The table gives calculated values for 6 point defects in crystals that contain sulfur. It shows the distance to the site's neighbours and maximum gap near the Fermi level. We used revTPSS in VASP 6.6.1 for all of them.

| crystal | crystal structure | defect | mean distance to neighbours (Å) | max. gap near the Fermi level (eV) |
|---|---|---|---|---|
| Pb3SeS2 | P-3m1 | 8.33% Sb | 2.8866 | 0.4 |
| Zn2SeS | R3m | Bi-doped, cell of 28 atoms | 2.8317 | 1.3 |
| Sn3Se4S2 | – | Bi-doped, sheet, cell of 27 atoms | 2.7890 | 1.0 |
| RhSbS | P2_13 | 25% Cl | 2.5880 | 0.5 |
| Cd3HgSe2S2 | P3m1 | Ga-doped, cell of 32 atoms | 2.4874 | 0.3 |
| Mo2SeS3 | – | 16.7% P, sheet | 2.4196 | 1.5 |

In the table, the distance to the site's neighbours ranges from 2.4196 Å for Mo2SeS3 with 16.7% P to 2.8866 Å for Pb3SeS2 with 8.33% Sb. So Pb3SeS2 with 8.33% Sb has the largest distance to the site's neighbours and Mo2SeS3 with 16.7% P the smallest distance to the site's neighbours. Looking at the distance to the site's neighbours and the maximum gap near the Fermi level together, we find no clear relation between them.